Values of transverse speed of sound, lattice parameter a and minimum direct gap in crystals with the rock-salt structure

The table lists the transverse speed of sound, lattice parameter a and minimum direct gap of 8 crystals with the rock-salt structure, calculated with r2SCAN in VASP. The column for mean atomic mass reflects only the formula of each crystal, not any calculated property.

| crystal | mean atomic mass (u) | transverse speed of sound (km/s) | a (Å) | minimum direct gap (eV) |
|---|---|---|---|---|
| MgS | 28 | 4.671 | 5.193 | 4.7 |
| BeSe | 44 | 3.753 | 4.917 | 3.6 |
| ZnO | 41 | 3.201 | 4.276 | 2.9 |
| KH | 20 | 2.766 | 5.660 | 3.9 |
| KCl | 37 | 2.293 | 6.289 | 5.8 |
| BaTe | 132 | 1.912 | 7.087 | 2.3 |
| RbCl | 60 | 1.737 | 6.611 | 5.6 |
| KI | 83 | 1.464 | 7.095 | 4.6 |

Of all entries, the highest transverse speed of sound belongs to MgS (4.671 km/s) and the lowest transverse speed of sound to KI (1.464 km/s). Crystals with a larger lattice parameter a generally have a lower transverse speed of sound. MgS has a larger lattice parameter a than ZnO (5.193 Å against 4.276 Å), yet its transverse speed of sound is higher, at 4.671 km/s against 3.201 km/s.